# Change in volume per atom and maximum atomic spin moment of point defects in crystals that contain zinc

The table below lists the change in volume per atom and maximum atomic spin moment of 9 point defects in crystals that contain zinc, all calculated with PBE in VASP 6.6.1.

```json
[
  {"crystal": "MgZnSe2", "crystal structure": "P-4m2", "defect": "12.5% Fe", "change in volume (%)": -0.997, "max. spin moment of an atom (μB)": 3.279},
  {"crystal": "MgZnW2O8", "crystal structure": "P2", "defect": "N-doped, cell of 24 atoms", "change in volume (%)": 0.894, "max. spin moment of an atom (μB)": 0.462},
  {"crystal": "Mg2ZnO3", "crystal structure": "P-6m2", "defect": "25% Cu", "change in volume (%)": -0.029, "max. spin moment of an atom (μB)": 0.594},
  {"crystal": "Zn5HgTeS5", "crystal structure": "P3m1", "defect": "Ga-doped, cell of 36 atoms", "change in volume (%)": 1.354, "max. spin moment of an atom (μB)": 0.242},
  {"crystal": "MgZn7O8", "crystal structure": "Pm", "defect": "7.14% Cu", "change in volume (%)": -0.149, "max. spin moment of an atom (μB)": 0.571},
  {"crystal": "ZnSiN2", "crystal structure": "P3m1", "defect": "Cu-doped, cell of 36 atoms", "change in volume (%)": -0.576, "max. spin moment of an atom (μB)": 0.320},
  {"crystal": "ZnS", "crystal structure": "wurtzite", "defect": "5.56% Fe", "change in volume (%)": -0.174, "max. spin moment of an atom (μB)": 3.265},
  {"crystal": "MgZnSeS", "crystal structure": "P3m1", "defect": "25% Fe", "change in volume (%)": -0.370, "max. spin moment of an atom (μB)": 3.337},
  {"crystal": "MgZnSi2O6", "crystal structure": "R3", "defect": "7.14% Ga", "change in volume (%)": 1.007, "max. spin moment of an atom (μB)": 0.066}
]
```

As a rule of thumb, the maximum atomic spin moment tends to be smaller where the change in volume per atom is larger. There are exceptions. Not all crystals follow this pattern. The change in volume per atom is larger for Mg2ZnO3 with 25% Cu (-0.029 %) than for Cu-doped ZnSiN2 (-0.576 %), whereas the maximum atomic spin moment of Mg2ZnO3 with 25% Cu (0.594 μB) is larger than that of Cu-doped ZnSiN2 (0.320 μB). No crystal here goes above the maximum atomic spin moment of MgZnSeS with 25% Fe, which is 3.337 μB, or below that of MgZnSi2O6 with 7.14% Ga, which is 0.066 μB. On average, the maximum atomic spin moment is 0.423 μB for the 4 crystals that contain oxygen and 2.089 μB for the rest.